We calculated density and transverse speed of sound for 14 crystals that contain gallium with PET-OMAD-S in UPET, and the results are collected in the table below. Unlike the other columns, mean atomic mass follows from the chemical formula alone.

| crystal | mean atomic mass (u) | density (g/cm³) | transverse speed of sound (km/s) |
|---|---|---|---|
| GaBi (wurtzite) | 139 | 7.31 | 1.5 |
| Ga4Te3Se3 (C2) | 90 | 5.40 | 1.8 |
| GaInSe2 (R-3m) | 86 | 6.32 | 1.8 |
| Ca2GaPb (Amm2) | 89 | 5.26 | 2.1 |
| BaAlGa (P-6m2) | 78 | 4.49 | 2.2 |
| LiGa (Fd-3m) | 38 | 4.37 | 2.4 |
| AlGaIn3As3P2 (Cm) | 73 | 4.88 | 2.5 |
| GaIn5P6 (P31m) | 69 | 4.69 | 2.6 |
| Li3Ga2 (R-3m) | 32 | 3.63 | 2.9 |
| NbGaC2 (P6_3mc) | 47 | 5.81 | 3.1 |
| Ga4AsN3 (P-43m) | 49 | 5.94 | 3.4 |
| CaGa2P2 (P6_3/mmc) | 48 | 3.90 | 3.4 |
| VGaFe2 (Heusler) | 58 | 8.58 | 3.7 |
| Ga3InN4 (I4/mmm) | 48 | 7.65 | 4.0 |

In most cases a higher mean atomic mass goes along with a lower transverse speed of sound. VGaFe2 and LiGa are a case where it does not hold. VGaFe2 has 58 u for mean atomic mass and LiGa has 38 u, yet the transverse speed of sound of VGaFe2 is higher, at 3.7 km/s against 2.4 km/s.